The rows hold 10 crystals of space group P-3m1. Their band gap and bulk modulus are calculated values, obtained with r2SCAN in VASP 6.6.1. Unlike the other values, mean atomic mass is taken directly from the formula.

```
crystal   mean atomic mass (u)  band gap (eV)  bulk modulus (GPa)
ZrNbC2                   52.04            0.0              269.04
Ta2NbP3                  91.29            0.0              183.35
YBiO3                    69.18            2.5              140.58
Al2SbAs                  62.66            0.0               76.65
SrCd2P2                  74.88            1.2               59.81
SrMg2P2                  39.64            1.8               58.80
SrCd2As2                 92.46            0.7               53.29
GeSn                     95.67            0.0               50.92
SrCd2Sb2                111.19            0.3               42.62
SrCd2Bi2                146.08            0.0               37.18
```

The bulk modulus of ZrNbC2 is the highest here, at 269.04 GPa. That of SrCd2Bi2 is the lowest, at 37.18 GPa. Crystals with a higher bulk modulus tend to have a lower mean atomic mass. Exceptions exist. Take Ta2NbP3: its bulk modulus, 183.35 GPa, is higher than that of SrMg2P2, 58.80 GPa. Yet its mean atomic mass, 91.29 u, is higher than that of SrMg2P2, 39.64 u. Down one group of the periodic table: SrCd2P2 59.81 GPa, SrCd2As2 53.29 GPa, SrCd2Sb2 42.62 GPa, SrCd2Bi2 37.18 GPa. The bulk modulus falls at each step. The mean bulk modulus is 50.34 GPa for the 5 crystals that contain strontium, and 144.11 GPa for the rest.